Elastic constant C33, volume per atom and Young's modulus of crystals of space group P3m1, calculated values

Calculations with PET-MAD-S 1.6 in UPET supply the elastic constant C33, volume per atom and Young's modulus of the 9 crystals of space group P3m1 shown below.

| crystal | C33 (GPa) | volume per atom (Å³) | Young's modulus (GPa) |
|---|---|---|---|
| VW2CN2 | 704.67 | 9.8 | 454.5 |
| HgGeN2 | 338.62 | 13.8 | 139.9 |
| ScAl5N6 | 326.29 | 11.0 | 230.5 |
| Al5GaP2N4 | 294.94 | 13.2 | 191.6 |
| HgSnPN | 148.84 | 21.1 | 68.5 |
| AlIn2Sb2P | 104.46 | 29.8 | 60.8 |
| Cd6TeSeS4 | 84.69 | 27.4 | 42.1 |
| Ge5Pb3 | 72.07 | 28.9 | 17.5 |
| Mg5HgTe4Se2 | 65.46 | 31.5 | 35.7 |

Of the crystals in the table, Mg5HgTe4Se2 has the largest volume per atom, at 31.5 Å³, and VW2CN2 the smallest, at 9.8 Å³. Taken as a whole, the table shows a smaller volume per atom for crystals whose Young's modulus is higher.

An exception is found in AlIn2Sb2P and Cd6TeSeS4. The Young's modulus of AlIn2Sb2P is higher (60.8 GPa against 42.1 GPa), but its volume per atom, at 29.8 Å³, is larger than that of Cd6TeSeS4, at 27.4 Å³. A mean volume per atom of 13.8 Å³ is found for the 5 crystals that contain nitrogen, and one of 29.4 Å³ for all other crystals in the table.